For 15 crystals of space group Fm-3m I computed the minimum direct gaps with PW91. The calculations were carried out in FLEUR MaX-R8.1, and the table summarizes the results. The structures used here had been relaxed with PBE in advance. I obtained the mean atomic mass from the chemical formula alone, not from the calculations.

| crystal | minimum direct gap (eV) | mean atomic mass (u) |
|---|---|---|
| YPb2BiO6 | 1.9 | 81 |
| Cs2PbCl6 | 1.4 | 76 |
| Ba2TaBiO6 | 2.7 | 76 |
| RbPb2IO6 | 1.9 | 72 |
| Cs2SnCl6 | 2.6 | 66 |
| NaPb2IO6 | 2.6 | 66 |
| Sr2HfPbO6 | 2.4 | 66 |
| Ba2LaNbO6 | 3.1 | 60 |
| Sr2HfSnO6 | 3.8 | 57 |
| Rb2SnCl6 | 2.5 | 56 |
| Sr2HfGeO6 | 4.2 | 52 |
| Cs2SiF6 | 6.9 | 45 |
| Na2SnCl6 | 2.3 | 42 |
| MgZrF6 | 6.8 | 29 |
| K2SiF6 | 7.3 | 24 |

Crystals with a higher mean atomic mass tend to have a smaller minimum direct gap, although the trend is not strict. This does not hold for Ba2TaBiO6 and Na2SnCl6. Although Ba2TaBiO6 has the higher mean atomic mass (76 u against 42 u), its minimum direct gap (2.7 eV) is larger than that of Na2SnCl6 (2.3 eV).

I find a mean minimum direct gap of 7.0 eV for the 3 crystals that contain fluorine, and of 2.6 eV for the rest. Of the crystals in the table, K2SiF6 has the largest minimum direct gap, 7.3 eV, and Cs2PbCl6 has the smallest, 1.4 eV.